Here we have 12 films with (110) faces that contain selenium, and for each one the minimum direct gap, surface energy and electron affinity were calculated with PBE, using Quantum ESPRESSO 7.5.

\begin{tabular}{lrrrrr}
\hline
crystal & crystal structure & film & minimum direct gap (eV) & surface energy (J/m²) & electron affinity (eV) \\
\hline
GeSe2(110) & I-42d & 15.0 Å & 1.4 & 0.395 & 4.712 \\
ZnBeSe2(110) & I-42d & 9.7 Å & 2.6 & 0.388 & 3.366 \\
AlCuSe2(110) & I-42d & 10.0 Å & 1.4 & 0.348 & 4.105 \\
Sr2SeS(110) & P4/mmm & 15.5 Å & 2.4 & 0.347 & 2.188 \\
Na2Se(110) & antifluorite & 19.4 Å & 2.0 & 0.333 & 2.702 \\
Pb6SeS5(110) & P2/m & 7.4 Å & 1.1 & 0.324 & 4.109 \\
GaCuSe2(110) & I-42d & 10.1 Å & 0.9 & 0.318 & 4.258 \\
PbSe(110) & rock salt & 17.6 Å & 0.8 & 0.308 & 3.830 \\
Pb6Te2SeS3(110) & P2/m & 11.5 Å & 0.5 & 0.290 & 4.132 \\
ZnSe2(110) & Pa-3 & 4.5 Å & 1.2 & 0.193 & 4.270 \\
GeSnSe2(110) & Cmc2\_1 & 8.3 Å & 0.8 & 0.163 & 3.835 \\
HgSe(110) & zinc blende & 6.6 Å & 0.6 & 0.157 & 4.697 \\
\hline
\end{tabular}

Of all the crystals here, the minimum direct gap is largest for ZnBeSe2(110) (2.6 eV) and smallest for Pb6Te2SeS3(110) (0.5 eV). Looking across the table, a higher surface energy tends to come with a larger minimum direct gap. An exception is GeSe2(110): its surface energy is higher than that of Sr2SeS(110) (0.395 J/m² against 0.347 J/m²), yet its minimum direct gap is smaller (1.4 eV against 2.4 eV).